Density, formation energy and volume per atom of crystals of space group Cmmm, computed values

The table below lists the density, formation energy and volume per atom of 10 crystals of space group Cmmm, all calculated with PBEsol in the unnamed code.

```
crystal     density (g/cm³)  formation energy (eV/atom)  volume per atom (Å³)
MgFeF4                 3.77                      −2.665                11.477
BiPO4                  7.28                      −1.365                11.553
Li2NiCl4               2.83                      −1.360                17.980
CoNi3Si8               4.98                      −0.514                12.783
FeNi3Si8               4.95                      −0.501                12.765
NiIr2RuSi8             7.30                      −0.479                14.576
Pb3Te2S                8.09                      −0.372                31.074
VNi3Si8                4.64                      −0.319                13.483
BiSbSe4                6.01                       0.039                29.755
SrLa                   4.55                       0.188                41.346
```

The volume per atom ranges from 11.477 Å³ for MgFeF4 up to 41.346 Å³ for SrLa. The formation energy and the volume per atom tend to rise together: where the formation energy is higher, the volume per atom is mostly larger too. This is not without exceptions. FeNi3Si8, whose formation energy of −0.501 eV/atom is higher than that of Li2NiCl4 (−1.360 eV/atom), has a volume per atom of 12.765 Å³, which is smaller than the 17.980 Å³ of Li2NiCl4. The 5 crystals that contain nickel have a mean volume per atom of 14.317 Å³, while the remaining ones average 25.041 Å³.